### Calculated mean nearest-neighbour distance and density of crystals of space group I4mm

The following table gives calculated values of mean nearest-neighbour distance and density for 6 crystals of space group I4mm. The calculations were carried out in UPET 0.3.1 at the PET-OMat-S level. The column giving the mean atomic mass is determined by the formula of each crystal rather than by the calculations.

| crystal | mean nearest-neighbour distance (Å) | mean atomic mass (u) | density (g/cm³) |
|---|---|---|---|
| InAgSi | 2.88 | 83.59 | 7.0 |
| InNiSi | 2.56 | 67.20 | 6.8 |
| CeCu2SiGe | 2.55 | 73.59 | 7.2 |
| YGaInN3 | 2.14 | 52.58 | 6.8 |
| Ca3VBiO7 | 2.08 | 41.01 | 4.7 |
| SrHfCuO4 | 2.07 | 56.24 | 7.4 |

At the upper end of the mean nearest-neighbour distance values stands InAgSi with 2.88 Å, and at the lower end stands SrHfCuO4 with 2.07 Å. The mean nearest-neighbour distance and the mean atomic mass broadly rise together: crystals whose mean nearest-neighbour distance is larger usually also have a higher mean atomic mass. An exception to the trend appears when InNiSi is compared with CeCu2SiGe. The mean nearest-neighbour distance of InNiSi, 2.56 Å, is larger than that of CeCu2SiGe, 2.55 Å, and still its mean atomic mass is lower, 67.20 u against 73.59 u.